### Calculated extinction coefficient at 193 nm and minimum direct gap of crystals with the cubic perovskite structure

This report covers 12 crystals with the cubic perovskite structure. Their extinction coefficient at 193 nm and minimum direct gap were obtained from HSE06 calculations carried out in VASP and are given in the following table.

| crystal | extinction coefficient at 193 nm | minimum direct gap (eV) |
|---|---|---|
| LaInO3 | 1.3 | 4.5 |
| LaAlO3 | 0.0 | 5.1 |
| HfGeO3 | 1.9 | 2.9 |
| CsCdF3 | 0.0 | 6.5 |
| LaYO3 | 1.4 | 3.5 |
| KCdF3 | 0.0 | 6.8 |
| GeSnO3 | 2.0 | 3.5 |
| TiGeO3 | 2.3 | 3.2 |
| NaCdF3 | 0.0 | 6.5 |
| ZrGeO3 | 2.1 | 2.8 |
| RbCdF3 | 0.0 | 6.8 |
| GeSiO3 | 1.6 | 3.5 |

Where the minimum direct gap is larger, the extinction coefficient at 193 nm is usually lower. GeSnO3 and HfGeO3 form an exception: the larger minimum direct gap belongs to GeSnO3 (3.5 eV, compared with 2.9 eV), whereas its extinction coefficient at 193 nm (2.0) is higher than that of HfGeO3 (1.9).